Bismuth-doped crystals that contain oxygen: calculated substitution energy and maximum gap near the Fermi level

What follows is a table of 15 bismuth-doped crystals that contain oxygen with their substitution energy and maximum gap near the Fermi level, each value calculated with PBEsol in Quantum ESPRESSO 7.5.

```
crystal    crystal structure                      defect  substitution energy (eV)  max. gap near the Fermi level (eV)
PbTiO3                  P4mm  Bi-doped, cell of 30 atoms                     1.117                               2.007
ScTaPb2O6               Amm2  Bi-doped, cell of 30 atoms                     1.519                               2.305
SnSiO4                C222_1  Bi-doped, cell of 24 atoms                     2.331                               1.805
Si2SnO6                   C2  Bi-doped, cell of 36 atoms                     2.457                               2.172
GeSn3O8                 Pmmm  Bi-doped, cell of 24 atoms                     2.869                               1.058
Ba2TiSnO6               P4mm  Bi-doped, cell of 40 atoms                     2.908                               1.374
GeSnO4               P-42_1m  Bi-doped, cell of 24 atoms                     3.002                               0.456
SiGe2SnO8                 C2  Bi-doped, cell of 24 atoms                     3.335                               1.552
SiGeO4                C222_1  Bi-doped, cell of 24 atoms                     3.541                               3.179
ZrHfGe2O8                I-4  Bi-doped, cell of 24 atoms                     3.818                               2.263
SrTiO3      cubic perovskite  Bi-doped, cell of 40 atoms                     5.662                               2.110
Mg2SiGeO6                 R3  Bi-doped, cell of 40 atoms                     8.301                               3.245
ZrTiPb2O6               P4mm  Bi-doped, cell of 40 atoms                     8.434                               0.730
Sr2ZrTiO6               I4/m  Bi-doped, cell of 40 atoms                     8.483                               1.000
MgSiO3                   R-3  Bi-doped, cell of 40 atoms                     8.681                               3.373
```

Sorting the table by substitution energy does not bring the maximum gap near the Fermi level into any recognisable order. The largest maximum gap near the Fermi level belongs to Bi-doped MgSiO3 and the smallest maximum gap near the Fermi level belongs to Bi-doped GeSnO4, with values of 3.373 eV and 0.456 eV. The defects are all neutral, and their energies refer to atoms exchanged with the pure elements.